### Data on point defects in crystals that contain oxygen: maximum atomic spin moment, distance to the site's neighbours and gap between filled and empty levels

Calculations with r2SCAN+D3(BJ)-ATM in the unnamed plane-wave code provided the maximum atomic spin moment, distance to the site's neighbours and gap between filled and empty levels for the 9 point defects in crystals that contain oxygen in the following table.

```
crystal   crystal structure                                                            defect  max. spin moment of an atom (μB)  mean distance to neighbours (Å)  gap between filled and empty levels (eV)
SrTiO3               I4/mcm                                        Re-doped, cell of 40 atoms                             1.391                           1.9748                                      0.42
ScVO4                I4_1/a                                        In-doped, cell of 24 atoms                             0.641                           2.0722                                      0.80
CaTa4O11             P6_322                                        Zr-doped, cell of 32 atoms                             0.408                           2.0800                                      0.55
Nb2O5                  C2/c                                        Zr-doped, cell of 28 atoms                             0.631                           2.0971                                      0.54
HfSiO4             I4_1/amd                                                           12.5% V                             0.962                           2.1090                                      1.40
LaY3O6                 P3m1                                        Zr-doped, cell of 40 atoms                             0.154                           2.1364                                      0.00
NbAlO4                 C2/m                                        Cd-doped, cell of 36 atoms                             0.373                           2.1564                                      0.57
ThO2                 I4/mmm  F-doped, −2% biaxial strain in the (001) plane, cell of 24 atoms                             0.040                           2.4671                                      0.00
Y2O3                   Ia-3                                         P-doped, cell of 40 atoms                             0.374                           2.5649                                      1.24
```

There is a tendency for the maximum atomic spin moment to be smaller where the distance to the site's neighbours is larger. One case against the tendency: HfSiO4 with 12.5% V, with a larger distance to the site's neighbours than Zr-doped CaTa4O11 (2.1090 Å against 2.0800 Å), has a maximum atomic spin moment of 0.962 μB, which is larger than the 0.408 μB of Zr-doped CaTa4O11. Likewise, the pair of P-doped Y2O3 and Zr-doped LaY3O6 does not follow the pattern, since P-doped Y2O3 has the larger distance to the site's neighbours (2.5649 Å against 2.1364 Å) while its maximum atomic spin moment (0.374 μB) is larger than that of Zr-doped LaY3O6 (0.154 μB). Among these crystals, the largest maximum atomic spin moment belongs to Re-doped SrTiO3, at 1.391 μB, and the smallest to F-doped ThO2, at 0.040 μB.